Results for crystals that contain tellurium: elastic constant C12, elastic constant C11 and volume per atom

The table lists elastic constant C12, elastic constant C11 and volume per atom for 15 crystals that contain tellurium, calculated with PET-OMat-S in UPET 0.3.1. Mean atomic mass is given for reference and is fixed by the formula of each crystal.

```
crystal      structure  C12 (GPa)  mean atomic mass (u)  C11 (GPa)  volume per atom (Å³)
Ba2FeTe3           P-6       26.2                 118.9       36.4                50.265
SrCaTe2         P4/mmm       30.3                  95.7       62.9                35.511
MgMnTe2           P3m1       31.6                  83.6       53.8                33.390
NaAl2AgTe4         I-4       27.5                  86.9       45.6                33.234
Cd6TeSe5          P3m1       33.1                  99.7       62.1                30.925
GePbTeSe        P4/mmm       49.6                 121.6       74.0                29.663
CdTe         rock salt       23.3                 120.0       78.9                28.868
Al2TeSe4          I4/m      -10.6                  71.1       40.5                28.564
Sm2TeS2          P-3m1       52.9                  98.5       85.6                28.222
Mg2Cd2TeS3        P3m1       36.5                  62.2       67.2                26.955
Mg2Be2TeSe3        R3m       29.9                  53.9       76.4                23.517
Ge5TeSe2S2        R-3m       39.5                  71.3       85.2                22.461
ScNbGe2Te2        P4mm       60.0                  89.7      135.2                21.105
WTeO2           P4/mmm       42.0                  85.9      413.8                20.984
FeNi2TeO6           R3      122.2                  39.7      261.1                11.017
```

Where the elastic constant C11 is higher, the elastic constant C12 is usually higher too. Compared with MgMnTe2, CdTe has a higher elastic constant C11 (78.9 GPa against 53.8 GPa) but a lower elastic constant C12 (23.3 GPa against 31.6 GPa), contrary to the tendency. The highest elastic constant C12 in the table belongs to FeNi2TeO6 (122.2 GPa), the lowest to Al2TeSe4 (-10.6 GPa).